# Bismuth vacancies: maximum shift of a host atom and outward shift of the neighbours

The table lists the maximum shift of a host atom and outward shift of the neighbours of 10 bismuth vacancies. All values were calculated with rev-vdW-DF2 in VASP.

```
crystal,crystal structure,defect,max. shift of a host atom (Å),mean outward shift of neighbours (Å)
GeBi4Te7,P-3m1,"Bi vacancy (site 2 of 2), cell of 35 atoms",0.17,-0.107
PbBi2Te4,R-3m,"Bi vacancy, cell of 27 atoms",0.28,-0.040
GeBi2Te4,R-3m,"Bi vacancy, cell of 27 atoms",0.25,-0.039
GeBi2Te2Se2,R3m,"Bi vacancy (site 1 of 2), cell of 27 atoms",0.24,-0.038
ScGeBi3Te7,P3m1,"Bi vacancy (site 2 of 3), cell of 35 atoms",0.20,-0.030
GeBiSbSe4,R3m,"Bi vacancy, cell of 27 atoms",0.18,-0.004
GeBi2Se4,R3m,"Bi vacancy (site 2 of 2), cell of 27 atoms",0.43,0.046
SnBiSbSe4,R3m,"Bi vacancy, cell of 27 atoms",0.21,0.056
Bi3TeSe2,P3m1,"Bi vacancy (site 6 of 6), cell of 35 atoms",0.17,0.097
Bi2Sb2Te3S3,R3m,"Bi vacancy (next to 6 S), cell of 29 atoms",0.89,0.262
```

Sort the crystals by outward shift of the neighbours. The maximum shift of a host atom then follows no clear trend.